### Computed effective hole mass and band gap for crystals of space group I-4

For 15 crystals of space group I-4, the table gives the effective hole mass and band gap. These are calculated values, obtained with r2SCAN in VASP 6.6.1. Before these calculations, all structures had been relaxed with PBEsol. Only the mean atomic mass is not a calculated result. It is obtained from the chemical formula.

| crystal | hole mass (mₑ) | mean atomic mass (u) | band gap (eV) |
|---|---|---|---|
| BaSrWMoO8 | 2.8 | 53 | 4.43 |
| Zr2HfSiO8 | 2.1 | 43 | 4.71 |
| YTi2NbO8 | 1.9 | 34 | 2.86 |
| CaMo2PbO8 | 1.8 | 47 | 2.92 |
| ZrHfTi2O8 | 1.7 | 41 | 3.59 |
| YV2BiO8 | 1.5 | 44 | 2.65 |
| WMoPb2O8 | 1.3 | 69 | 3.02 |
| CaZrHfPbO6 | 1.2 | 61 | 3.87 |
| MgZrHfPbO6 | 0.9 | 60 | 3.63 |
| ZrHf2TiS8 | 0.6 | 63 | 0.94 |
| Si4PbC5 | 0.5 | 38 | 2.28 |
| Si4SnC5 | 0.5 | 29 | 1.97 |
| ZrHf2TiSe8 | 0.4 | 94 | 0.48 |
| ZnAlGaSe4 | 0.4 | 68 | 2.54 |
| GaCu2BTe4 | 0.3 | 90 | 0.98 |

The band gap spans from 0.48 eV for ZrHf2TiSe8 to 4.71 eV for Zr2HfSiO8. If you sort the crystals by effective hole mass, the band gap mostly increases along with it, though a few crystals break the pattern.

Compare YTi2NbO8 and CaZrHfPbO6. The effective hole mass is larger for YTi2NbO8 (1.9 mₑ against 1.2 mₑ), but the band gap of YTi2NbO8 is smaller (2.86 eV against 3.87 eV), contrary to the trend. Taking only the 9 crystals that contain oxygen, the mean band gap is 3.52 eV. The remaining crystals average 1.53 eV.